For 9 crystals of two elements, the density of states near the Fermi level and Fermi velocity were calculated with PBE+SOC using VASP. The results are collected in the following table. All calculations were performed on structures that had been relaxed beforehand with PBE. The mean atomic mass is obtained from the composition and does not depend on the calculations.

```
crystal          mean atomic mass (u)  DOS within 0.2 eV of the Fermi level (states/eV per atom)  mean Fermi velocity (×10⁵ m/s)
MoGe2 (I4/mmm)                   80.4                                                        0.3                            3.86
AgW2 (Fmmm)                     158.5                                                        0.7                            4.73
ZrC (rock salt)                  51.6                                                        0.2                            5.36
TaGe2 (I4/mmm)                  108.7                                                        0.3                            7.64
NbC (rock salt)                  52.5                                                        0.4                            7.93
SnPb (I-4m2)                    163.0                                                        0.6                           10.51
GaPb (I-4m2)                    138.5                                                        0.5                           10.56
GePb (I-4m2)                    139.9                                                        0.5                           10.61
AgAu (R-3m)                     152.4                                                        0.3                           12.73
```

In general, the mean atomic mass is higher where the density of states near the Fermi level is higher, with some exceptions. One departure from the trend concerns NbC and TaGe2. With a density of states near the Fermi level of 0.4 states/eV per atom, NbC lies above TaGe2 at 0.3 states/eV per atom, but its mean atomic mass, 52.5 u, is lower than that of TaGe2, 108.7 u.